# Crystals that contain arsenic: elastic constant C12 and longitudinal speed of sound

For 13 crystals that contain arsenic, elastic constant C12 and longitudinal speed of sound were calculated with MACE-MPA-0 using MACE 0.3.16. The results are listed below.

```
crystal            structure  C12 (GPa)  longitudinal speed of sound (km/s)
Sb7As                    R3m      24.95                                 3.0
In2CuAsSe2             I-4m2      27.18                                 3.8
Sc2AsSe                 R-3m      34.94                                 5.3
Ga2In5As7                R3m      37.43                                 4.0
LiZnAs          half-Heusler      42.80                                 4.8
In2AsP                   R3m      44.24                                 4.3
In5As4N                  R3m      47.93                                 3.9
In2AsP                 F-43m      50.94                                 4.3
RbCa4AsO3              P-6m2      53.98                                 4.2
RbAsO3      cubic perovskite      56.53                                 6.2
GaB3As4                 P3m1      61.43                                 5.6
MgSiAs2                I-42d      62.74                                 5.4
AlAs                wurtzite      66.16                                 6.0
```

- Elastic constant C12 and longitudinal speed of sound tend to rise together: where elastic constant C12 is higher, longitudinal speed of sound is usually higher.
- An exception: In5As4N has an elastic constant C12 of 47.93 GPa against 34.94 GPa for Sc2AsSe, so the higher value, but a longitudinal speed of sound of 3.9 km/s against 5.3 km/s, which is lower.
- Averaged over the 5 crystals that contain indium, longitudinal speed of sound is 4.1 km/s. Over the other crystals it is 5.1 km/s.